Computed volume per atom, density, maximum zone-centre phonon frequency without LO shift and formation energy: crystals that contain niobium

Listed below are 13 crystals that contain niobium together with their volume per atom, density, maximum zone-centre phonon frequency without LO shift and formation energy. All values were calculated with MACE-MPA-0 using MACE 0.3.16.

```
crystal                 volume per atom (Å³)  density (g/cm³)  max. phonon at Γ, no LO shift (cm⁻¹)  formation energy (eV/atom)
NbW4 (Fmmm)                             16.4             16.7                                219.87                      -0.045
Ta2NbMoC4 (C2/m)                        11.1             11.2                                649.88                      -0.439
Ta3NbC4 (P-6m2)                         13.1             10.8                                541.02                      -0.460
NbRu (CsCl type)                        16.1             10.0                                115.31                      -0.159
Nb4MoCN4 (P3m1)                         10.9              8.2                                572.52                      -0.744
TiNbNi4 (F-43m)                         12.9              8.1                                385.95                      -0.248
La2TaNbO8 (C2)                          14.2              6.6                                763.66                      -3.359
NbAlN (P31m)                            12.2              6.1                                508.26                      -0.648
Ti3Nb3C4 (P3m1)                         13.0              6.0                                623.99                      -0.556
Nb2CrSi6 (C222)                         13.9              5.4                                423.32                      -0.455
Ca4TaNbAl2O12 (I4/mmm)                  12.0              4.7                                994.15                      -3.088
NaScNb2O6 (P4/mmm)                      12.8              4.5                                705.90                      -2.501
YNbO4 (I-4m2)                           15.3              4.4                                634.91                      -3.167
```

For NbW4, a formation energy of -0.045 eV/atom is calculated, which is the highest in the table. The lowest formation energy is that of La2TaNbO8, -3.359 eV/atom. When the crystals are compared by maximum zone-centre phonon frequency without LO shift, those with the higher values are mostly found to have a lower formation energy. Ta2NbMoC4 and NbAlN go against this. Although the maximum zone-centre phonon frequency without LO shift of Ta2NbMoC4 (649.88 cm⁻¹) is higher than that of NbAlN (508.26 cm⁻¹), a higher formation energy is obtained for Ta2NbMoC4: -0.439 eV/atom against -0.648 eV/atom. Ti3Nb3C4 and YNbO4 have nearly the same maximum zone-centre phonon frequency without LO shift (623.99 cm⁻¹ and 634.91 cm⁻¹) but clearly different formation energy values (-0.556 eV/atom and -3.167 eV/atom).